### Data set of crystals of space group P4/mmm: density, elastic constant C33 and shear modulus

The density, elastic constant C33 and shear modulus listed here for 10 crystals of space group P4/mmm are calculated values. We obtained them with PET-OMat-S in UPET 0.3.1.

| crystal | density (g/cm³) | C33 (GPa) | shear modulus (GPa) |
|---|---|---|---|
| Al2Cu | 4.0 | 141 | 48 |
| GaAlN2 | 5.7 | 337 | 161 |
| VCrN2 | 6.2 | 538 | 116 |
| CoIrSi4 | 7.1 | 220 | 51 |
| Cd2Cu2N | 7.5 | 47 | 16 |
| Co5NiCu2 | 9.0 | 224 | 77 |
| InCo6BiN2 | 9.8 | 252 | 64 |
| LiPd2Bi | 9.9 | 128 | 16 |
| CuPtTe2 | 10.0 | 178 | 19 |
| TaNbNi6 | 10.4 | 265 | 54 |

Across the table, a higher elastic constant C33 tends to go with a higher shear modulus. Compare TaNbNi6 with Co5NiCu2. Although TaNbNi6 has the higher elastic constant C33 (265 GPa, against 224 GPa), its shear modulus of 54 GPa is lower than the 77 GPa of Co5NiCu2. VCrN2 has the highest elastic constant C33 in the table, at 538 GPa. The lowest elastic constant C33 belongs to Cd2Cu2N, at 47 GPa. The 4 crystals that contain copper have a mean elastic constant C33 of 148 GPa. The others have a mean of 290 GPa.